The minimum optical phonon frequency, mean nearest-neighbour distance and maximum zone-centre phonon frequency without LO shift given here for 9 crystals of space group P3m1 are computed values. They come from PET-OMAD-S calculations carried out with UPET.

```
crystal	min. optical phonon at Γ (cm⁻¹)	mean nearest-neighbour distance (Å)	max. phonon at Γ, no LO shift (cm⁻¹)
CaZn2BiAs	47	2.68	180.0
ZrMoN2	83	2.21	733.0
HfW5CN5	33	2.13	697.2
Al5InPN5	-26	1.96	794.3
CaMg2BiP	102	2.75	285.7
InAu2Sb3	20	2.67	168.3
AlIn2SbN2	26	2.18	539.6
SiGe4Sn	41	2.46	370.6
TiMoC	186	2.10	671.6
```

Of all crystals listed, CaMg2BiP has the largest mean nearest-neighbour distance (2.75 Å). Al5InPN5 has the smallest mean nearest-neighbour distance (1.96 Å). Maximum zone-centre phonon frequency without LO shift and mean nearest-neighbour distance tend to move in opposite directions. Where the maximum zone-centre phonon frequency without LO shift is higher, the mean nearest-neighbour distance is usually smaller. Compare ZrMoN2 with TiMoC. The maximum zone-centre phonon frequency without LO shift is 733.0 cm⁻¹ for ZrMoN2 and 671.6 cm⁻¹ for TiMoC. The mean nearest-neighbour distance, however, is 2.21 Å for ZrMoN2 and 2.10 Å for TiMoC, so that of ZrMoN2 is larger. Another exception is found for CaMg2BiP and InAu2Sb3. The maximum zone-centre phonon frequency without LO shift of CaMg2BiP is higher, at 285.7 cm⁻¹ compared with 168.3 cm⁻¹ for InAu2Sb3. Yet the mean nearest-neighbour distance of CaMg2BiP is larger, at 2.75 Å compared with 2.67 Å.

The phonon frequencies below follow the usual convention. Imaginary frequencies are written with a negative sign. Any such frequency indicates that the structure is unstable in this form.